For 10 films that contain hafnium, the work function and mean nearest-neighbour distance given below were computed with VASP 6.6.1 at the PBE level.

```json
[
  {"crystal": "HfMoC(11-20)", "crystal structure": "P3m1", "film": "7.8 Å", "work function (eV)": 3.4, "mean nearest-neighbour distance (Å)": 2.1032},
  {"crystal": "HfTaNbC3(110)", "crystal structure": "I4mm", "film": "9.1 Å", "work function (eV)": 3.5, "mean nearest-neighbour distance (Å)": 2.1704},
  {"crystal": "HfC(110)", "crystal structure": "–", "film": "10 Å, Hf at the surface", "work function (eV)": 3.5, "mean nearest-neighbour distance (Å)": 2.2266},
  {"crystal": "Hf2TiC3(10-10)", "crystal structure": "P-3m1", "film": "11.2 Å", "work function (eV)": 3.6, "mean nearest-neighbour distance (Å)": 2.1545},
  {"crystal": "Zr2HfN3(10-10)", "crystal structure": "–", "film": "8 Å, Hf at the surface", "work function (eV)": 3.7, "mean nearest-neighbour distance (Å)": 2.2334},
  {"crystal": "Hf2Cu(001)", "crystal structure": "I4/mmm", "film": "5.6 Å", "work function (eV)": 3.8, "mean nearest-neighbour distance (Å)": 2.7429},
  {"crystal": "HfTiSi2Ge2(100)", "crystal structure": "C2", "film": "8.8 Å", "work function (eV)": 4.1, "mean nearest-neighbour distance (Å)": 2.6018},
  {"crystal": "Hf4PtSi3(10-10)", "crystal structure": "–", "film": "13 Å, Pt at the surface", "work function (eV)": 4.2, "mean nearest-neighbour distance (Å)": 2.6825},
  {"crystal": "HfRu(110)", "crystal structure": "CsCl type", "film": "11.5 Å", "work function (eV)": 4.4, "mean nearest-neighbour distance (Å)": 2.7503},
  {"crystal": "HfNiSi2(100)", "crystal structure": "Pmn2_1", "film": "3.9 Å", "work function (eV)": 4.4, "mean nearest-neighbour distance (Å)": 2.4105}
]
```

Among the crystals considered, HfRu(110) has the largest mean nearest-neighbour distance (2.7503 Å), while HfMoC(11-20) has the smallest (2.1032 Å). A larger mean nearest-neighbour distance is, for the most part, accompanied by a larger work function. This tendency is not without exceptions. Although Hf2Cu(001) has the larger mean nearest-neighbour distance (2.7429 Å against 2.4105 Å for HfNiSi2(100)), its work function of 3.8 eV is smaller than that of HfNiSi2(100), 4.4 eV.